Computed effective electron mass, effective hole mass and formation energy across crystals of four elements

The values below are effective electron mass, effective hole mass and formation energy of 8 crystals of four elements, computed with optB86b-vdW as implemented in VASP.

| crystal | structure | electron mass (mₑ) | hole mass (mₑ) | formation energy (eV/atom) |
|---|---|---|---|---|
| Ga3In3WO12 | R3 | 0.27 | 4.488 | −1.934 |
| Si2GeSnO8 | P2/m | 0.30 | 1.334 | −2.273 |
| Y2Sc5GaN8 | C222 | 0.23 | 0.344 | −1.770 |
| Al4TeSeS2 | P3m1 | 0.75 | 0.311 | −0.728 |
| Zn2AlAgSe4 | I-42m | 0.10 | 0.273 | −0.626 |
| AlBSbP | P3m1 | 0.27 | 0.267 | −0.091 |
| AlGaSbP | P222_1 | 0.09 | 0.158 | −0.263 |
| GaBSbAs | R3m | 0.31 | 0.136 | 0.076 |

The formation energy generally runs against the effective hole mass: a larger effective hole mass mostly comes with a lower formation energy. Ga3In3WO12 has a larger effective hole mass than Si2GeSnO8 (4.488 mₑ against 1.334 mₑ), yet its formation energy is higher: −1.934 eV/atom against −2.273 eV/atom.